## Band gap and lattice parameter a for crystals of space group I-4 that contain sulfur

Calculations with WC in SIESTA supplied the band gap and lattice parameter a shown here for 7 crystals of space group I-4 that contain sulfur. Mean atomic mass is not a calculated result but follows from the chemical formula.

| crystal | mean atomic mass (u) | band gap (eV) | a (Å) |
|---|---|---|---|
| ZnCu2SiS4 | 43.60 | 1.8 | 5.23 |
| MgCu2SnS4 | 49.79 | 0.4 | 5.46 |
| Cu2ZnSnS4 | 54.93 | 0.2 | 5.41 |
| AlGaAg2S4 | 55.09 | 1.5 | 5.67 |
| Ga2HgS4 | 66.90 | 1.7 | 5.53 |
| Cu2HgSnS4 | 71.83 | 0.0 | 5.52 |
| ZnAu2SiS4 | 76.96 | 0.7 | 5.58 |

Values of lattice parameter a range from 5.23 Å for ZnCu2SiS4 up to 5.67 Å for AlGaAg2S4. Across the table, mean atomic mass mostly increases along with lattice parameter a, so a larger lattice parameter a tends to mean a higher mean atomic mass. AlGaAg2S4 and Cu2HgSnS4 run against this tendency: AlGaAg2S4 has the larger lattice parameter a of the two (5.67 Å against 5.52 Å), yet its mean atomic mass is lower (55.09 u against 71.83 u). Averaged over the 4 crystals that contain copper, the lattice parameter a is 5.41 Å. For the rest, it is 5.59 Å.